We calculated the outward shift of the neighbours and density of states near the Fermi level of 9 point defects in crystals that contain tantalum with r2SCAN, using the unnamed plane-wave code. The results are summarized in the table.

```
crystal    crystal structure                                                                  defect  mean outward shift of neighbours (Å)  DOS within 0.4 eV of the Fermi level (states/eV per atom)
TiTaSi2                P-6m2                                            Ta vacancy, cell of 35 atoms                                 -0.10                                                       0.48
HfTaNb4N6               Amm2                       Ta-on-Nb antisite (site 1 of 4), cell of 24 atoms                                 -0.02                                                       0.27
Ta5NbN6                   Pm                               N vacancy (site 1 of 6), cell of 23 atoms                                 -0.01                                                       0.22
TaNb3C3                  R3m  Ta vacancy, +1.5% biaxial strain in the (0001) plane, cell of 27 atoms                                  0.01                                                       0.49
Ta2Nb3N5               P-6m2                               N vacancy (site 3 of 3), cell of 39 atoms                                  0.01                                                       0.17
Ta3CN2                   R32                                             N vacancy, cell of 23 atoms                                  0.02                                                       0.41
TaAl4Ir5              P4/mmm                       Ta-on-Al antisite (site 1 of 2), cell of 40 atoms                                  0.04                                                       0.22
ZrTaC2                  R-3m                                     Zr-on-Ta antisite, cell of 28 atoms                                  0.05                                                       0.25
TaMoN2                   P-6                              Ta vacancy (6-fold site), cell of 35 atoms                                  0.07                                                       0.36
```

Knowing the outward shift of the neighbours of a crystal here says little about its density of states near the Fermi level. The density of states near the Fermi level ranges from 0.17 states/eV per atom for the N vacancy in Ta2Nb3N5 to 0.49 states/eV per atom for the Ta vacancy in TaNb3C3.